### Band gaps of crystals of space group Cm

I calculated the band gaps of 6 crystals of space group Cm with PBE+D3(BJ), using GPAW 26.7.0, and the values are collected in the table below. All structures had been relaxed with LDA first, and I used them as they were. The mean atomic mass I list is simply worked out from the formula of each crystal.

| crystal | band gap (eV) | mean atomic mass (u) |
|---|---|---|
| LiMg2Sn | 0.00 | 43.56 |
| LiPSe2 | 0.19 | 48.96 |
| AlGa5AsP5 | 0.60 | 50.45 |
| LiAsSe2 | 0.36 | 59.95 |
| AlIn2As2P | 0.84 | 72.91 |
| Cd3PbSe4 | 1.06 | 107.54 |

I see a general trend: a larger band gap usually comes with a higher mean atomic mass. AlGa5AsP5 and LiAsSe2 don't fit the trend. Although AlGa5AsP5 has the larger band gap (0.60 eV versus 0.36 eV), its mean atomic mass is lower: 50.45 u against 59.95 u. Split by whether they contain lithium, the crystals give mean band gaps of 0.18 eV (those 3) and 0.83 eV (the rest). Of all the crystals here, Cd3PbSe4 has the largest band gap, 1.06 eV, and LiMg2Sn the smallest band gap, 0.00 eV.